We calculated density of states near the Fermi level and net spin moment per atom for 16 films that contain cobalt. All values come from PBEsol calculations carried out in GPAW.

| crystal | crystal structure | film | DOS within 0.2 eV of the Fermi level (states/eV per atom) | net moment per atom (μB) |
|---|---|---|---|---|
| Fe3Co5Mo2(110) | – | 10 Å, Mo at the surface | 1.152 | 1.48 |
| Co3Ni(110) | P4/mmm | 6.9 Å | 1.192 | 1.49 |
| Fe2CoNi(100) | I-4m2 | 5.2 Å | 1.100 | 2.00 |
| Nb2Cr3Co5(110) | – | 9 Å, Nb at the surface | 1.307 | 0.07 |
| Co2PtRh(001) | – | 9 Å, Rh at the surface | 1.183 | 1.31 |
| CoNi(11-20) | WC type | 7.3 Å | 1.421 | 1.21 |
| FeCo4(001) | C2/m | 15.8 Å | 1.036 | 1.82 |
| Fe2CoPt(001) | Cmcm | 8.1 Å | 0.767 | 1.95 |
| CoNi2H3(001) | – | 11 Å, Co at the surface | 0.721 | 0.27 |
| Al2CoCu(110) | – | 10 Å, Al at the surface | 0.486 | 0.09 |
| Al2Co(11-20) | CdI2 type | 4.1 Å | 0.902 | 0.31 |
| Co5Ir(010) | Cmmm | 21.0 Å | 1.469 | 1.36 |
| TiMnCo2(110) | – | 8 Å, Mn at the surface | 0.786 | 1.12 |
| CoNiCu(010) | Imm2 | 5.3 Å | 1.259 | 0.79 |
| MnFe2Co(110) | P4/mmm | 3.9 Å | 1.478 | 2.51 |
| Co4NiPt2(100) | C2/m | 12.7 Å | 1.217 | 1.23 |

In density of states near the Fermi level, the table spans from Al2CoCu(110), at 0.486 states/eV per atom, up to MnFe2Co(110), at 1.478 states/eV per atom. In this table, net spin moment per atom and density of states near the Fermi level show no clear relation to each other.